Consider the following 6 elemental crystals. Their elastic constant C44, elastic constant C12, transverse speed of sound and elastic constant C11 were calculated using SIESTA 5.4.2 at the BLYP level, and the results are given in the table.

```
crystal,C44 (GPa),C12 (GPa),transverse speed of sound (km/s),C11 (GPa)
Mg (hcp),17.9,19,3.171,53.57
Ti (fcc),53.6,98,2.698,128.41
Fe (bcc),49.1,153,2.233,207.69
Cu (hcp),34.9,113,2.138,176.82
C (diamond),513.1,90,12.076,991.03
Ru (fcc),199.1,195,3.644,401.95
```

Of all the crystals listed, C has the highest transverse speed of sound (12.076 km/s) and Cu the lowest (2.138 km/s). Crystals with a higher elastic constant C44 tend, on the whole, to have a higher transverse speed of sound as well. Compare Fe with Mg. The elastic constant C44 of Fe is higher (49.1 GPa against 17.9 GPa), while its transverse speed of sound is lower (2.233 km/s against 3.171 km/s).